# Computed electron affinity and ionisation energy for sheets that contain selenium

We computed the electron affinity and ionisation energy of 6 sheets that contain selenium at the HSE06@PBE level in GPAW 26.7.0, and the table gathers the values. The crystal structures had been relaxed with PBE+D3(BJ) before these calculations.

```
crystal,form,electron affinity (eV),ionisation energy (eV)
GaSe,4 layers,3.7,5.5
GaIn3Se4,2 layers,4.3,6.0
InSe,"turned 180°, Se over Se",4.3,6.1
NbSeSBr2,single layer,3.2,5.6
Bi2Se3,3 layers,5.0,5.7
HfSn3Se8,3 layers,5.6,6.4
```

- Looking at the ionisation energy, the largest value belongs to HfSn3Se8 (6.4 eV) and the smallest to GaSe (5.5 eV).
- Crystals with a larger electron affinity mostly show a higher ionisation energy too, although not every pair need follow this.
- One departure concerns Bi2Se3 and InSe. With 5.0 eV, Bi2Se3 has a larger electron affinity than InSe with 4.3 eV, but its ionisation energy is lower: 5.7 eV compared with 6.1 eV.